The table below lists the transverse speed of sound, longitudinal speed of sound, shear modulus and band gap of 6 crystals that contain sulfur, calculated with PBEsol in VASP 6.6.1.

```
crystal          transverse speed of sound (km/s)  longitudinal speed of sound (km/s)  shear modulus (GPa)  band gap (eV)
NbCu3SeS3 (R3m)                             2.425                               4.165                27.45            1.5
PbSbS2Br (C2/m)                             1.666                               3.061                15.82            1.1
ZrSnSe2S2 (P-4)                             1.229                               2.236                 6.18            1.0
Sc4SN3 (Pm-3m)                              5.580                               9.148               129.46            0.0
CeS (rock salt)                             2.909                               5.164                55.20            0.0
PdS (P4_2/mmc)                              1.796                               4.770                20.17            0.0
```

A larger band gap mostly goes with a lower longitudinal speed of sound in this table. An exception: NbCu3SeS3 has a larger band gap than ZrSnSe2S2 (1.5 eV and 1.0 eV), but the longitudinal speed of sound of NbCu3SeS3, 4.165 km/s, is higher than that of ZrSnSe2S2, 2.236 km/s.

As a rule, PBEsol underestimates band gaps compared with measurement.